Table of calculated minimum direct gap and effective electron mass: crystals that contain oxygen

For 7 crystals that contain oxygen, the minimum direct gap and effective electron mass were calculated with LDA, using Quantum ESPRESSO. The results are given in the table below. The mean atomic mass in the table is not a result of the calculations. It follows directly from the formula.

```
crystal             mean atomic mass (u)  minimum direct gap (eV)  electron mass (mₑ)
CsLaO2 (P4mm)                      75.95                    1.290                0.70
BaSrTi2O6 (P4/mmm)                 41.67                    1.897                0.53
SrTi2PbO6 (Fm-3m)                  48.65                    1.949                0.57
TaSbO5 (Pm)                        54.67                    2.177                0.49
LaYSc2O6 (Cm)                      41.37                    3.381                1.36
Mg2Sc2AlGaO8 (Pm)                  25.94                    3.871                0.46
GeO2 (Ima2)                        34.88                    3.912                0.50
```

The mean atomic mass and the minimum direct gap mostly move in opposite directions. A crystal with a higher mean atomic mass usually has a smaller minimum direct gap. Compare TaSbO5 and BaSrTi2O6: the mean atomic mass is higher for TaSbO5 (54.67 u as opposed to 41.67 u), yet the minimum direct gap of TaSbO5 is larger, at 2.177 eV against 1.897 eV. Two crystals with nearly equal mean atomic mass are BaSrTi2O6 (41.67 u) and LaYSc2O6 (41.37 u). Their minimum direct gap still differs clearly: 1.897 eV for BaSrTi2O6, 3.381 eV for LaYSc2O6. The minimum direct gap ranges from 1.290 eV for CsLaO2 to 3.912 eV for GeO2.